**Crystals of space group Fm-3m that contain oxygen: band gaps**

We calculated the band gaps of 14 crystals of space group Fm-3m that contain oxygen with HSE06@PBE in GPAW, and the results are listed below. The atomic positions and cell shapes were relaxed in advance, using PBE. We did not calculate the mean atomic mass. It is simply worked out from the chemical formula.

| crystal | band gap (eV) | mean atomic mass (u) |
|---|---|---|
| TaPb2BiO6 | 1.6 | 90.0 |
| TaSn2BiO6 | 1.3 | 72.3 |
| NaPb2IO6 | 4.2 | 66.0 |
| BaCaHf2O6 | 5.4 | 63.0 |
| Ba2TaAlO6 | 5.4 | 57.9 |
| Sr2TaInO6 | 5.7 | 56.7 |
| K2TaBiO6 | 1.9 | 56.4 |
| Ba2YNbO6 | 4.8 | 55.2 |
| Ba2ZnMoO6 | 4.0 | 53.2 |
| KLaSn2O6 | 2.8 | 51.1 |
| Ba2CaMoO6 | 3.9 | 50.7 |
| Sr2TaAlO6 | 5.4 | 47.9 |
| KLaZr2O6 | 4.7 | 45.6 |
| Ca2SbPO6 | 2.9 | 32.9 |

Of all the crystals in the table, Sr2TaInO6 has the largest band gap at 5.7 eV, while TaSn2BiO6 has the smallest band gap at 1.3 eV. For these crystals, the band gap and the mean atomic mass appear to vary independently of each other.